The values in the table were not taken from experiment but calculated with WC in Quantum ESPRESSO: they gave the lattice parameter c, minimum direct gap, formation energy and volume per atom of 6 crystals of space group P6_3mc.

```
crystal  c (Å)  minimum direct gap (eV)  formation energy (eV/atom)  volume per atom (Å³)
YGaCO    10.43                    2.535                     -1.3951                  13.5
YAlCO    10.41                    2.128                     -1.7119                  13.2
YScCO    11.27                    1.244                     -1.8801                  15.1
YInCO    11.07                    1.089                     -1.1841                  15.4
HfSiC2   11.15                    0.995                     -0.0347                  13.1
ZrSiC2   11.25                    0.833                      0.0032                  13.2
```

Reading down the column, we found the largest minimum direct gap for YGaCO (2.535 eV) and the smallest minimum direct gap for ZrSiC2 (0.833 eV). Crystals with a larger minimum direct gap mostly had a lower formation energy, though the tendency was not strict. Comparing YGaCO with YScCO gave a counterexample. The minimum direct gap of YGaCO, 2.535 eV, was larger than that of YScCO, 1.244 eV, whereas its formation energy, -1.3951 eV/atom, was higher than the -1.8801 eV/atom found for YScCO. Along the series YAlCO 2.128 eV, YGaCO 2.535 eV, YInCO 1.089 eV, where one element moved down its group, the minimum direct gap showed no steady trend.